Films that contain titanium: mean nearest-neighbour distance and work function

This data set lists the mean nearest-neighbour distance and work function of 15 films that contain titanium. All values were calculated with PBE in GPAW.

\begin{tabular}{lrrrr}
\hline
crystal & crystal structure & film & mean nearest-neighbour distance (Å) & work function (eV) \\
\hline
TiAl(11-20) & WC type & 7.2 Å & 2.75 & 3.370 \\
TiW5(010) & Cmmm & 6.7 Å & 2.72 & 4.913 \\
ZrTiSi2(100) & – & 7 Å, Zr at the surface & 2.68 & 3.558 \\
Ti2TaSi3(010) & – & 13 Å, Ta at the surface & 2.63 & 3.892 \\
TiRe(010) & Cmmm & 4.6 Å & 2.60 & 4.702 \\
Ti3Al10Ru2(100) & – & 11 Å, Ru at the surface & 2.59 & 4.329 \\
TiAlCu(11-20) & P3m1 & 6.9 Å & 2.59 & 3.715 \\
TiMoSi2Ge2(110) & F222 & 4.2 Å & 2.58 & 4.609 \\
TiPdSi2(100) & Pmn2\_1 & 7.8 Å & 2.50 & 4.546 \\
TiTaSi4(110) & F222 & 6.3 Å & 2.45 & 4.213 \\
TiMoSi2(100) & – & 8 Å, Ti at the surface & 2.45 & 4.291 \\
TiNiCu(110) & I4mm & 4.4 Å & 2.39 & 4.325 \\
TiTa2C3(001) & Immm & 14.1 Å & 2.18 & 4.011 \\
Ti2CrN3(10-10) & P-3m1 & 7.8 Å & 1.94 & 3.740 \\
TiSi3C4(11-20) & P3m1 & 4.7 Å & 1.85 & 4.610 \\
\hline
\end{tabular}

- TiW5(010) has the largest work function of all entries, at 4.913 eV. At the other end is TiAl(11-20), with 3.370 eV.
- Within this table, work function and mean nearest-neighbour distance show no clear relationship.
- For TiAlCu(11-20) and Ti2CrN3(10-10), the work function is much the same, 3.715 eV as against 3.740 eV. The mean nearest-neighbour distance is not: 2.59 Å for TiAlCu(11-20) and 1.94 Å for Ti2CrN3(10-10).